**Table of calculated mean nearest-neighbour distance, density and effective electron mass: crystals that contain zirconium**

This table gives calculated values, not measured ones: the mean nearest-neighbour distance, density and effective electron mass of 15 crystals that contain zirconium, obtained with PBE in VASP. Unlike the other columns, the mean atomic mass requires no calculation beyond the formula.

| crystal | mean nearest-neighbour distance (Å) | density (g/cm³) | electron mass (mₑ) | mean atomic mass (u) |
|---|---|---|---|---|
| ZrSi2SnO8 (I-4m2) | 1.7268 | 4.89 | 0.430 | 33 |
| ZrSiO4 (P2_12_12) | 1.8252 | 4.93 | 1.001 | 31 |
| ZrHfSi2O8 (Cmm2) | 1.8471 | 6.06 | 1.958 | 38 |
| Zr2TiSiO8 (P-4m2) | 1.9450 | 5.01 | 0.448 | 32 |
| ZrSi2C3 (P6_3mc) | 1.9475 | 4.10 | 0.496 | 31 |
| Zr3GeO8 (Amm2) | 1.9728 | 5.76 | 0.760 | 40 |
| ZrHf2GeO8 (Pmm2) | 2.0138 | 8.04 | 0.353 | 54 |
| ZrTiPb2O6 (Amm2) | 2.0261 | 7.60 | 0.956 | 65 |
| Zr2HfTiO8 (P-4m2) | 2.0317 | 6.67 | 1.288 | 45 |
| ZrHfPb2O6 (R3m) | 2.1262 | 8.73 | 0.363 | 78 |
| SrZr2PbO6 (Cm) | 2.1361 | 6.41 | 0.654 | 57 |
| LiZrHfBiO6 (I-4) | 2.1626 | 7.22 | 0.486 | 58 |
| Zr2As3PS12 (Pm) | 2.1851 | 2.70 | 0.840 | 46 |
| ZrC (R3m) | 2.1953 | 5.22 | 0.447 | 52 |
| ZrSnSe2S2 (P222_1) | 2.4730 | 3.54 | 0.586 | 72 |

Where the mean nearest-neighbour distance is larger, the mean atomic mass is mostly higher too. Zr2As3PS12 departs from this tendency: its mean nearest-neighbour distance is larger than that of ZrTiPb2O6 (2.1851 Å against 2.0261 Å), yet its mean atomic mass is lower (46 u against 65 u). ZrSi2SnO8 marks the lower end of the mean nearest-neighbour distance values with 1.7268 Å, and ZrSnSe2S2 the upper end with 2.4730 Å. ZrHfPb2O6 and SrZr2PbO6 have nearly the same mean nearest-neighbour distance (2.1262 Å and 2.1361 Å) but clearly different values of the mean atomic mass (78 u and 57 u).